Using FLEUR with revPBE, the band gaps were calculated for 12 crystals of three elements. The table below shows what came out. The atomic positions and cell shapes come from an earlier relaxation with LDA. The mean atomic mass is given for reference. It follows from the formula and is not something the calculations produce.

| crystal | structure | mean atomic mass (u) | band gap (eV) |
|---|---|---|---|
| Mg3ZnO4 | P4/mmm | 25.3 | 2.92 |
| ZrTi3O8 | Cmmm | 30.2 | 2.09 |
| PbTiO3 | P4mm | 60.6 | 1.63 |
| Al2AsP | Pmn2_1 | 40.0 | 1.40 |
| Mg3ZnS4 | P4/mmm | 33.3 | 1.19 |
| Al2SbAs | Pmn2_1 | 62.7 | 0.87 |
| Mg3ZnSe4 | P4/mmm | 56.8 | 0.45 |
| Hg2SeS | P-4m2 | 128.1 | 0.00 |
| Sc3Ga3In2 | P-6m2 | 71.7 | 0.00 |
| Si2GeSn | Pmma | 61.9 | 0.00 |
| MnCo2Si | Heusler | 50.2 | 0.00 |
| Cu3Ag3Sb2 | Pmm2 | 94.7 | 0.00 |

A simple series shows a clear trend. In Mg3ZnO4 2.92 eV, Mg3ZnS4 1.19 eV, Mg3ZnSe4 0.45 eV, one element is replaced by the next one down its group, and each replacement lowers the band gap. As a rule, crystals with a larger band gap have a lower mean atomic mass, though the rule does not hold in every case.

One exception is given by Al2SbAs and MnCo2Si, with values of band gap of 0.87 eV and 0.00 eV and values of mean atomic mass of 62.7 u and 50.2 u. Here the crystal with the larger band gap, Al2SbAs, has the higher mean atomic mass. Likewise, PbTiO3 and Mg3ZnS4 do not fit the tendency. The band gap of PbTiO3 (1.63 eV) is larger than that of Mg3ZnS4 (1.19 eV), while the mean atomic mass of PbTiO3 (60.6 u) is higher than the mean atomic mass of Mg3ZnS4 (33.3 u). Taking the mean band gap over the 3 crystals that contain oxygen gives 2.21 eV. For the remaining crystals, the mean is 0.43 eV.

With revPBE, calculated band gaps are usually somewhat smaller than measured ones.